# Table of Young's modulus, c-axis lattice thermal conductivity at 300 K and elastic constant C12 for crystals of space group P3m1

Below are the Young's modulus, c-axis lattice thermal conductivity at 300 K and elastic constant C12 of 14 crystals of space group P3m1. All values come from PET-MAD-S 1.6 calculations run in UPET.

```
crystal      Young's modulus (GPa)  c-axis lattice thermal conductivity at 300 K (W/(m K))  C12 (GPa)
ScAlGaN3                     368.2                                                     9.5        142
ZnBeS2                       115.1                                                    24.6         57
ScAlP2                        47.4                                                     9.0         52
CdHgS2                        37.9                                                     1.2         52
Zn3Hg3Se2S4                   53.9                                                     0.6         46
BeHgS2                        77.0                                                     3.3         45
Al2InAsP2                     95.3                                                    14.4         45
GaIn2P3                       91.2                                                    34.1         45
Ga2InP3                      104.7                                                    30.6         45
In6SbAs3P2                    66.9                                                     8.9         41
Zn4Te2SeS                     71.1                                                     8.1         39
Cd4Te2SeS                     39.9                                                     2.7         35
Zn3CdTe2Se2                   55.4                                                     3.4         33
AlGa2InSb4                    66.4                                                     9.8         31
```

GaIn2P3 has the highest c-axis lattice thermal conductivity at 300 K, 34.1 W/(m K), while Zn3Hg3Se2S4 has the lowest, 0.6 W/(m K). Across the table, the c-axis lattice thermal conductivity at 300 K tends to be higher in crystals whose Young's modulus is higher.

ScAlGaN3 departs from this pattern relative to GaIn2P3. Its Young's modulus is higher, 368.2 GPa against 91.2 GPa, while its c-axis lattice thermal conductivity at 300 K is lower, 9.5 W/(m K) against 34.1 W/(m K). BeHgS2 and ScAlP2 also break the tendency: BeHgS2 has the higher Young's modulus (77.0 GPa against 47.4 GPa), yet its c-axis lattice thermal conductivity at 300 K is lower (3.3 W/(m K) against 9.0 W/(m K)). Averaged over the 4 crystals that contain gallium, the c-axis lattice thermal conductivity at 300 K is 21.0 W/(m K). For the rest it is 7.6 W/(m K).